**Point defects in crystals that contain lanthanum: maximum gap near the Fermi level and maximum atomic spin moment**

We consider here 9 point defects in crystals that contain lanthanum, whose maximum gap near the Fermi level and maximum atomic spin moment were computed with PBE in SIESTA and are listed in the table that follows. All structures had been relaxed beforehand at the PBEsol level.

\begin{tabular}{lrrrr}
\hline
crystal & crystal structure & defect & max. gap near the Fermi level (eV) & max. spin moment of an atom (μB) \\
\hline
LaYTa2O8 & P2 & W-doped, cell of 24 atoms & 2.984 & 0.7 \\
LaLuY2O6 & Pm & Y vacancy (4-fold site), cell of 29 atoms & 3.452 & 0.5 \\
LaYNb2O8 & C2 & Y-on-Nb antisite (site 1 of 2), cell of 24 atoms & 3.462 & 0.4 \\
Ba2LaTaO6 & C2/m & Ag-doped, cell of 40 atoms & 3.244 & 0.3 \\
La5YO9 & R3 & La vacancy (site 3 of 3), cell of 29 atoms & 4.017 & 0.3 \\
La2O3 & P-3m1 & La vacancy, cell of 29 atoms & 3.990 & 0.3 \\
LaLuSi2O7 & C2 & 25\% Al & 4.695 & 0.3 \\
BaLaAlO4 & I4mm & Ba vacancy, cell of 34 atoms & 3.093 & 0.2 \\
LaBiO3 & R3c & Pb-doped, cell of 30 atoms & 2.569 & 0.2 \\
\hline
\end{tabular}

No evident connection between the maximum gap near the Fermi level and the maximum atomic spin moment emerges from these values. The maximum gap near the Fermi level is largest for LaLuSi2O7 with 25% Al, with 4.695 eV, and smallest for Pb-doped LaBiO3, with 2.569 eV.